This table covers 11 oxygen vacancies in crystals that contain oxygen. Its columns give the outward shift of the neighbours and maximum shift of a host atom, computed with MACE-MPA-0 using MACE.

\begin{tabular}{lrrrr}
\hline
crystal & crystal structure & defect & mean outward shift of neighbours (Å) & max. shift of a host atom (Å) \\
\hline
Mg2GeO4 & spinel & O vacancy, cell of 27 atoms & -0.18 & 0.18 \\
Ti2VWO8 & Cmm2 & O vacancy (site 1 of 4), cell of 23 atoms & 0.29 & 0.39 \\
CdCu2SnO4 & P312 & O vacancy (4-fold site), cell of 23 atoms & -0.25 & 0.59 \\
TiFeO3 & R3c & O vacancy, cell of 39 atoms & 0.16 & 0.36 \\
Sr2ZrRuO6 & I4/m & O vacancy (6-fold site), cell of 29 atoms & 0.01 & 0.13 \\
TiIr2WO8 & Cmm2 & O vacancy (site 2 of 4), cell of 23 atoms & -0.28 & 0.43 \\
Mg6NiO8 & Fm-3m & O vacancy (6-fold site), cell of 59 atoms & 0.16 & 0.16 \\
Al2GaInO6 & Cm & O vacancy (next to 2 Al and 1 Ga), cell of 29 atoms & 0.02 & 0.38 \\
Ta2O5 & C2/c & O vacancy (site 3 of 3), cell of 27 atoms & 0.15 & 0.26 \\
ThHf2O6 & P-31m & O vacancy, cell of 26 atoms & 0.09 & 0.12 \\
Mg2SiGeO6 & R3 & O vacancy (site 1 of 2), cell of 39 atoms & 0.05 & 0.26 \\
\hline
\end{tabular}

In the table, the O vacancy in Ti2VWO8 has the largest outward shift of the neighbours. That value is 0.29 Å. At the other end sits the O vacancy in TiIr2WO8, with −0.28 Å. Does the maximum shift of a host atom follow the outward shift of the neighbours? In this table, not in any clear way.